**The density, formation energy and volume per atom of crystals that contain zinc, calculated**

For 10 crystals that contain zinc, the table shows density, formation energy and volume per atom. These are results of MACE-MPA-0 calculations run in MACE. The column of mean atomic mass needs no calculation, only the formula.

| crystal | structure | density (g/cm³) | formation energy (eV/atom) | mean atomic mass (u) | volume per atom (Å³) |
|---|---|---|---|---|---|
| MgZnO2 | Amm2 | 5.084 | −2.1384 | 30.4 | 9.94 |
| Mg5ZnO6 | P4/mmm | 4.017 | −2.6008 | 23.6 | 9.75 |
| Zn3AlPt3Sn | Amm2 | 12.177 | −0.4236 | 115.9 | 15.80 |
| MgZnAs2O7 | C2 | 4.311 | −1.7289 | 32.0 | 12.31 |
| Li4ZnAg2Ge | R3m | 5.060 | −0.2738 | 47.7 | 15.65 |
| Ca2ZnBN3 | I4/mmm | 3.399 | −0.7439 | 28.3 | 13.84 |
| MgZnO2 | P-3m1 | 5.087 | −2.1326 | 30.4 | 9.93 |
| Zn2SnO4 | Pbam | 6.144 | −1.6420 | 44.8 | 12.10 |
| Ba4ZnCu2HgO8 | I4/mmm | 6.008 | −1.8133 | 66.9 | 18.49 |
| ZnGeO2 | Cmc2_1 | 5.526 | −1.2523 | 42.5 | 12.77 |

Ba4ZnCu2HgO8 has the largest volume per atom in the table, at 18.49 Å³, and Mg5ZnO6 the smallest, at 9.75 Å³. Crystals with a larger volume per atom mostly have a higher mean atomic mass as well. Ca2ZnBN3 and Zn2SnO4 are an exception. The volume per atom of Ca2ZnBN3, 13.84 Å³, exceeds that of Zn2SnO4, 12.10 Å³, yet the mean atomic mass of Ca2ZnBN3 is lower: 28.3 u against 44.8 u. The volume per atom hardly differs between Zn3AlPt3Sn and Li4ZnAg2Ge, 15.80 Å³ and 15.65 Å³. Their mean atomic mass does: 115.9 u and 47.7 u.